Calculated elastic constant C11, mean nearest-neighbour distance and bulk modulus of crystals that contain cadmium

For 9 crystals that contain cadmium, the elastic constant C11, mean nearest-neighbour distance and bulk modulus were calculated with Stillinger-Weber using LAMMPS 22 Jul 2025, and the results are collected in the table below. It should be borne in mind that these calculations cannot show whether every crystal considered here can be made. Some are known only as hypothetical structures.

| crystal | C11 (GPa) | mean nearest-neighbour distance (Å) | bulk modulus (GPa) |
|---|---|---|---|
| ZnCdTe2 (P-4m2) | 82 | 2.69 | 48 |
| Zn4CdTe5 (R3m) | 83 | 2.65 | 50 |
| Zn4Cd4Te7Se (P3m1) | 84 | 2.63 | 51 |
| CdHg3TeS3 (P3m1) | 87 | 2.56 | 58 |
| Cd8TeSe3S4 (P3m1) | 101 | 2.57 | 56 |
| Cd5Se2S3 (I-4m2) | 110 | 2.56 | 58 |
| ZnCdSeS (R3m) | 120 | 2.43 | 68 |
| Zn3CdTeS3 (P3m1) | 165 | 2.42 | 93 |
| Zn4CdTeS4 (R3m) | 170 | 2.40 | 97 |

The mean nearest-neighbour distance and the elastic constant C11 tend to move in opposite directions: crystals with a larger mean nearest-neighbour distance mostly show a lower elastic constant C11. Compared with CdHg3TeS3, Cd8TeSe3S4 has the larger mean nearest-neighbour distance (2.57 Å against 2.56 Å) and nevertheless the higher elastic constant C11 (101 GPa against 87 GPa), contrary to the tendency.